## Computed maximum shift of a host atom and outward shift of the neighbours of mercury vacancies in crystals that contain selenium

We compute the maximum shift of a host atom and outward shift of the neighbours of 9 mercury vacancies in crystals that contain selenium with Stillinger-Weber, using LAMMPS, and collect the results in the table.

| crystal | crystal structure | defect | max. shift of a host atom (Å) | mean outward shift of neighbours (Å) |
|---|---|---|---|---|
| Cd3Hg3Se4S2 | P3m1 | Hg vacancy (site 1 of 3), cell of 35 atoms | 0.07 | 0.05 |
| Hg6TeSe5 | P3m1 | Hg vacancy (site 3 of 6), cell of 35 atoms | 0.03 | 0.03 |
| Hg4SeS3 | P-43m | Hg vacancy, cell of 31 atoms | 0.07 | 0.00 |
| CdHg2Se3 | P3m1 | Hg vacancy (site 1 of 2), cell of 23 atoms | 0.01 | 0.00 |
| Cd3HgSe4 | R3m | Hg vacancy, cell of 31 atoms | 0.01 | −0.01 |
| ZnHgSeS | R3m | Hg vacancy (site 2 of 4), cell of 47 atoms | 0.45 | −0.33 |
| CdHg2Te2Se | P3m1 | Hg vacancy (next to 1 Se and 3 Te), cell of 23 atoms | 0.53 | −0.38 |
| Hg6Te5Se | P3m1 | Hg vacancy (site 2 of 6), cell of 35 atoms | 0.56 | −0.42 |
| CdHg3Se4 | P-42m | Hg vacancy (site 2 of 2), −0.5% biaxial strain in the (001) plane, cell of 31 atoms | 0.57 | −0.56 |

Where the maximum shift of a host atom is larger, the outward shift of the neighbours is usually smaller. The Hg vacancy in Cd3Hg3Se4S2 and the Hg vacancy in Cd3HgSe4 run against this tendency: the Hg vacancy in Cd3Hg3Se4S2 has the larger maximum shift of a host atom of the two (0.07 Å against 0.01 Å), yet its outward shift of the neighbours, 0.05 Å, is larger than that of the Hg vacancy in Cd3HgSe4, −0.01 Å.